Here we collect the transverse speed of sound, minimum optical phonon frequency and density of 8 crystals that contain strontium. The values come from calculations with PET-OMat-S, run in UPET 0.3.1.

```json
[
  {"crystal": "SrTiGa4", "structure": "P6/mmm", "transverse speed of sound (km/s)": 2.42, "min. optical phonon at Γ (cm⁻¹)": -101.76, "density (g/cm³)": 5.5},
  {"crystal": "Sr3As2", "structure": "Immm", "transverse speed of sound (km/s)": 1.72, "min. optical phonon at Γ (cm⁻¹)": 71.95, "density (g/cm³)": 3.4},
  {"crystal": "BaSrCd4Si4", "structure": "Cm", "transverse speed of sound (km/s)": 1.89, "min. optical phonon at Γ (cm⁻¹)": 53.37, "density (g/cm³)": 5.4},
  {"crystal": "SrCaTaAlO6", "structure": "F-43m", "transverse speed of sound (km/s)": 4.07, "min. optical phonon at Γ (cm⁻¹)": -138.00, "density (g/cm³)": 6.0},
  {"crystal": "SrLi2Si2", "structure": "I4/mmm", "transverse speed of sound (km/s)": 3.49, "min. optical phonon at Γ (cm⁻¹)": 126.34, "density (g/cm³)": 2.5},
  {"crystal": "SrCo3O4", "structure": "Pm-3m", "transverse speed of sound (km/s)": 3.38, "min. optical phonon at Γ (cm⁻¹)": -173.56, "density (g/cm³)": 5.6},
  {"crystal": "SrNi2O6", "structure": "P-31m", "transverse speed of sound (km/s)": 2.79, "min. optical phonon at Γ (cm⁻¹)": 122.67, "density (g/cm³)": 4.4},
  {"crystal": "BaSrHf2O6", "structure": "Fm-3m", "transverse speed of sound (km/s)": 3.58, "min. optical phonon at Γ (cm⁻¹)": -110.30, "density (g/cm³)": 7.8}
]
```

- The density is highest for BaSrHf2O6, at 7.8 g/cm³. It is lowest for SrLi2Si2, at 2.5 g/cm³.
- There is an inverse trend between the density and the minimum optical phonon frequency. Crystals with a higher density mostly show a lower minimum optical phonon frequency.
- BaSrHf2O6 and SrCo3O4 go against this trend. BaSrHf2O6 has the higher density of the two, 7.8 g/cm³ against 5.6 g/cm³. Yet its minimum optical phonon frequency is higher: −110.30 cm⁻¹ against −173.56 cm⁻¹.
- The 4 crystals that contain oxygen have a mean density of 6.0 g/cm³. The others have a mean of 4.2 g/cm³.
- The density of SrTiGa4 (5.5 g/cm³) is close to that of BaSrCd4Si4 (5.4 g/cm³). The minimum optical phonon frequency is not. It is −101.76 cm⁻¹ for SrTiGa4 and 53.37 cm⁻¹ for BaSrCd4Si4.

Negative values in the phonon table mark imaginary frequencies. Where they occur, the structure is not stable in this form.